The table below lists the band gap, ionisation energy and electron affinity of 10 films that contain gallium, all calculated with optB88-vdW in CP2K 2026.2. The crystal structures had been relaxed beforehand with r2SCAN.

<table>
<tr><th>crystal</th><th>crystal structure</th><th>film</th><th>band gap (eV)</th><th>ionisation energy (eV)</th><th>electron affinity (eV)</th></tr>
<tr><td>AlGa3As2P2(010)</td><td>Cm</td><td>3.9 Å</td><td>1.853</td><td>5.7</td><td>3.9</td></tr>
<tr><td>GaInAs2(11-20)</td><td>R3m</td><td>4.2 Å</td><td>1.533</td><td>5.3</td><td>3.8</td></tr>
<tr><td>Al2GaAsP2(11-20)</td><td>P3m1</td><td>7.8 Å</td><td>1.385</td><td>5.7</td><td>4.3</td></tr>
<tr><td>Al4GaAs5(010)</td><td>Cm</td><td>8.0 Å</td><td>1.279</td><td>5.5</td><td>4.2</td></tr>
<tr><td>AlGa2SbAs2(100)</td><td>I-4m2</td><td>4.1 Å</td><td>1.059</td><td>5.0</td><td>4.0</td></tr>
<tr><td>GaCuO2(11-20)</td><td>R-3m</td><td>8.9 Å</td><td>0.584</td><td>4.9</td><td>4.4</td></tr>
<tr><td>Ga4InP5(010)</td><td>Cm</td><td>5.8 Å</td><td>0.557</td><td>5.6</td><td>5.0</td></tr>
<tr><td>GaIn4Sb5(100)</td><td>I-4m2</td><td>9.3 Å</td><td>0.492</td><td>4.7</td><td>4.2</td></tr>
<tr><td>Ga5AsP3N(100)</td><td>Imm2</td><td>7.5 Å</td><td>0.454</td><td>5.1</td><td>4.7</td></tr>
<tr><td>GaIn5N6(10-10)</td><td>P31m</td><td>15.6 Å</td><td>0.281</td><td>5.5</td><td>5.2</td></tr>
</table>

By and large, the electron affinity falls as the band gap rises. Crystals whose band gap is larger tend to have an electron affinity that is smaller. Compare Al2GaAsP2(11-20) and AlGa2SbAs2(100). Although Al2GaAsP2(11-20) has the larger band gap (1.385 eV, with 1.059 eV for AlGa2SbAs2(100)), its electron affinity is larger, at 4.3 eV against 4.0 eV.

GaCuO2(11-20) and GaIn4Sb5(100) are a further exception: GaCuO2(11-20) has the larger band gap (0.584 eV against 0.492 eV), yet its electron affinity is larger, at 4.4 eV against 4.2 eV. For band gap, the extremes are AlGa3As2P2(010) at 1.853 eV and GaIn5N6(10-10) at 0.281 eV, the former being the largest and the latter the smallest in the set. Taking only the 6 crystals that contain arsenic gives a mean band gap of 1.260 eV. The rest of the table gives 0.479 eV.